### Table of outward shift of the neighbours, defect formation energy and maximum shift of a host atom for point defects in crystals that contain silicon

For 9 point defects in crystals that contain silicon, the outward shift of the neighbours, defect formation energy and maximum shift of a host atom were calculated with SevenNet-0, using SevenNet, and are given in the following table.

```
crystal    crystal structure                                               defect  mean outward shift of neighbours (Å)  defect formation energy (eV)  max. shift of a host atom (Å)
SiSnC2                  P3m1     C-on-Si antisite (site 1 of 3), cell of 36 atoms                                  -0.3                           5.3                            0.3
SiGeO4                    Pc            O vacancy (site 4 of 4), cell of 23 atoms                                  -0.3                           4.2                            0.5
ZnSiO3                  C2/m  O vacancy (next to 3 Si and 1 Zn), cell of 29 atoms                                  -0.1                           5.8                            0.7
SiGe3                   R-3m    Si-on-Ge antisite (site 1 of 3), cell of 72 atoms                                   0.0                           0.0                            0.1
YScSi2O7                  C2            O vacancy (site 2 of 4), cell of 32 atoms                                  -0.3                           6.6                            0.3
Zr2SiGeO8                I-4           O vacancy (next to 1 Ge), cell of 23 atoms                                  -0.4                           3.7                            0.4
HfSiO4                 F-43m                         Hf vacancy, cell of 23 atoms                                   0.1                          18.2                            0.6
V2CoNiSi2              P-4m2                  Si-on-Ni antisite, cell of 24 atoms                                   0.1                           0.8                            0.1
LiSiNO                Pca2_1                          N vacancy, cell of 31 atoms                                  -0.2                           5.1                            0.2
```

The maximum shift of a host atom gives no reliable indication of the outward shift of the neighbours in this set. All defects considered are neutral. Their energies are given for exchange of atoms with the pure elements.